This table lists the volume per atom and Poisson's ratio of 14 elemental crystals, calculated with AM05 in VASP.

```
crystal  structure  volume per atom (Å³)  Poisson's ratio
K              fcc                  74.2            0.340
Sr             fcc                  53.3            0.284
Ca             fcc                  41.3            0.293
Sn           Pm-3m                  28.0            0.389
Sn             fcc                  26.4            0.445
Hf          P6/mmm                  21.3            0.260
Ge        P4_32_12                  20.7            0.183
Au             fcc                  16.9            0.431
Ag             fcc                  16.6            0.360
Al             fcc                  16.1            0.308
Pt             fcc                  14.9            0.390
Rh             fcc                  13.4            0.250
Cu             fcc                  11.3            0.336
Ni             fcc                  10.3            0.294
```

At 0.445, the Poisson's ratio of Sn (fcc) is the highest Poisson's ratio here. The lowest Poisson's ratio is that of Ge, at 0.183. There is no clear connection between the Poisson's ratio and the volume per atom for these crystals. The Poisson's ratio hardly tells K and Cu apart (0.340 against 0.336). The volume per atom does, with 74.2 Å³ against 11.3 Å³.